# Computed change in volume per atom and distance to the site's neighbours for point defects in crystals that contain palladium

Here we have 16 point defects in crystals that contain palladium. For each one, the change in volume per atom and distance to the site's neighbours were calculated with PET-MAD-S 1.6 in UPET.

```
crystal     crystal structure                                                                 defect  change in volume (%)  mean distance to neighbours (Å)
Ti2Pd                  I4/mmm                                             Hf-doped, cell of 27 atoms                  1.24                           2.9808
Lu2InPd2               P4/mbm                                                               12.5% Cu                 -0.55                           2.8660
Sr2InPd2                 C2/c                                                                 25% Pb                  0.46                           2.8653
CdPd5As                P4/mmm                                                                  5% Zn                 -0.05                           2.8277
AuPd                   P4/nmm                                             Cu-doped, cell of 32 atoms                 -0.57                           2.7821
Pd                        fcc                                                                3.7% Ag                  0.62                           2.7766
Pd2Si                  I4/mmm    Au-doped, +1.5% biaxial strain in the (001) plane, cell of 24 atoms                  0.53                           2.7278
Al3Pd2                   C2/m  Au-doped, −1.5% biaxial strain in the (11-20) plane, cell of 30 atoms                  0.42                           2.7145
LaYZn5Pd5                P3m1                                             Ga-doped, cell of 36 atoms                  0.29                           2.6797
InPd2Sb                P4/mmm                                                               12.5% Al                 -1.32                           2.6538
Pd2As                   P-62m                                                               16.7% Ge                 -0.84                           2.6204
Li4Ga2PdPt                R3m                                             Ge-doped, cell of 32 atoms                 -0.15                           2.5816
InPd5P                 P4/mmm                                                                 25% As                  1.03                           2.4797
PdTeSe                   P3m1                                              C-doped, cell of 27 atoms                 -1.15                           2.0539
CoPdO2                   R-3m                                                                 25% Cu                 -1.32                           1.9106
CaPdBN                 P4/nmm                                              S-doped, cell of 32 atoms                  3.08                           1.8839
```

Put the distance to the site's neighbours next to the change in volume per atom. No clear pattern shows up in this set. CoPdO2 with 25% Cu and S-doped CaPdBN almost match in distance to the site's neighbours: 1.9106 Å against 1.8839 Å. In change in volume per atom they differ clearly: -1.32 % against 3.08 %.